## Calculated density and band gap for crystals of space group Cmc2_1

Here you find calculated density and band gap for 9 crystals of space group Cmc2_1. The method is PBE, and the program is Quantum ESPRESSO. No calculation is needed for the mean atomic mass. The formula gives it.

| crystal | density (g/cm³) | mean atomic mass (u) | band gap (eV) |
|---|---|---|---|
| Si2P2O | 2.3 | 26.82 | 1.5 |
| Si2N2O | 2.7 | 20.04 | 4.9 |
| Si2As2O | 3.5 | 44.40 | 1.2 |
| Al2InN3 | 4.8 | 35.13 | 2.1 |
| GeSnSe2 | 5.5 | 87.32 | 0.3 |
| ZrGeTe4 | 5.8 | 112.38 | 0.4 |
| MoP2 | 5.9 | 52.63 | 0.0 |
| SiSn2C3 | 5.9 | 50.26 | 2.1 |
| PdPt2Te3 | 10.9 | 146.56 | 0.0 |

The density spans from 2.3 g/cm³ for Si2P2O to 10.9 g/cm³ for PdPt2Te3. Crystals with a higher density tend to have a higher mean atomic mass as well. The trend is not strict. For SiSn2C3 the density is 5.9 g/cm³, for GeSnSe2 it is 5.5 g/cm³. So SiSn2C3 has the higher density. But the mean atomic mass of SiSn2C3 (50.26 u) is lower than that of GeSnSe2 (87.32 u). Density is the mean atomic mass over the volume per atom. For GeSnSe2 the volume per atom is 26.478 Å³. For SiSn2C3 it is 14.120 Å³. The extra room makes GeSnSe2 less dense, although its atoms are heavier.

With PBE, calculated band gaps usually fall below measured ones.